For 18 crystals of space group Cm, the mean nearest-neighbour distances were computed with PBE using the unnamed plane-wave code, and the results are collected in the following table. Mean atomic masses were derived from the formulas and are not outputs of the calculations.

```
crystal      mean atomic mass (u)  mean nearest-neighbour distance (Å)
TaNb3Sb2As2                   107                                 2.67
VCrCd2Pt2                     120                                 2.66
SiGe3Sn4                       90                                 2.61
AlGaIn2Se6                     80                                 2.56
MgHg5S6                       102                                 2.55
Zn4Cd2Te3S3                    80                                 2.49
LaLuTa2S8                      78                                 2.45
Si7Ge2C                        35                                 2.20
GaInAsN                        68                                 2.19
HfTa4NbN6                      90                                 2.19
Al2In6SbN7                     60                                 2.11
AlIn5N6                        57                                 2.06
CaZn4CdO6                      43                                 2.03
Fe4NiPd3B8                     43                                 1.98
ScAlN2                         25                                 1.96
HfTiO4                         48                                 1.92
NaSn2HO5                       38                                 1.84
TaAlO4                         45                                 1.82
```

- The mean nearest-neighbour distances range from 1.82 Å for TaAlO4 to 2.67 Å for TaNb3Sb2As2.
- A broad positive relation between mean atomic mass and mean nearest-neighbour distance is observed: a higher mean atomic mass mostly goes with a larger mean nearest-neighbour distance.
- Compare HfTiO4 and Si7Ge2C: the mean atomic mass is higher for HfTiO4 (48 u against 35 u), whereas the mean nearest-neighbour distance of HfTiO4 is smaller (1.92 Å against 2.20 Å). This does not follow the tendency.
- For TaAlO4 and ScAlN2, the tendency is not followed either. TaAlO4 is found to have the higher mean atomic mass of the two (45 u and 25 u, respectively), whereas the mean nearest-neighbour distance calculated for TaAlO4 (1.82 Å) is smaller than that calculated for ScAlN2 (1.96 Å).